Comparing crystals of space group R3 by band gaps

Using LAK in VASP, we calculated the band gaps of 14 crystals of space group R3, and the results are collected in the table below. The structures used here come from an earlier relaxation with PBEsol, a different method from the one used for the values. The mean atomic mass needs no calculation of this kind, as it follows from the formula alone.

```
crystal        band gap (eV)  mean atomic mass (u)
ScAl3O6                6.026                  22.2
Al3GaO6                5.979                  24.7
Lu4ScAl2GaO12          4.803                  53.0
NaTi2BiO6              3.218                  42.4
MgZnSn2O6              2.917                  42.3
Cd2GeSnO6              1.915                  51.2
Ni3TeO6                1.172                  40.0
Si3Pb3N8               0.704                  58.4
Co3PdPt3               0.000                 124.1
NbCr2AlTe6             0.000                  98.9
MnCr3Si4               0.000                  40.4
Co3MoSi3Ge             0.000                  53.7
InAgAu4                0.000                 168.4
Al4Pt3Ir               0.000                 110.7
```

On the whole, crystals with a higher mean atomic mass have a smaller band gap, though the rule is not strict. The comparison of Lu4ScAl2GaO12 with Ni3TeO6 goes against the trend. With 53.0 u to 40.0 u, Lu4ScAl2GaO12 has the higher mean atomic mass, but with 4.803 eV to 1.172 eV, its band gap is the larger of the two.

A further exception comes from Si3Pb3N8 and MnCr3Si4. The mean atomic mass of Si3Pb3N8 is higher, 58.4 u compared with 40.4 u, but its band gap of 0.704 eV is larger than the 0.000 eV found for MnCr3Si4. The mean atomic mass of Lu4ScAl2GaO12 (53.0 u) is close to that of Co3MoSi3Ge (53.7 u), but the band gap is not: 4.803 eV for Lu4ScAl2GaO12, 0.000 eV for Co3MoSi3Ge.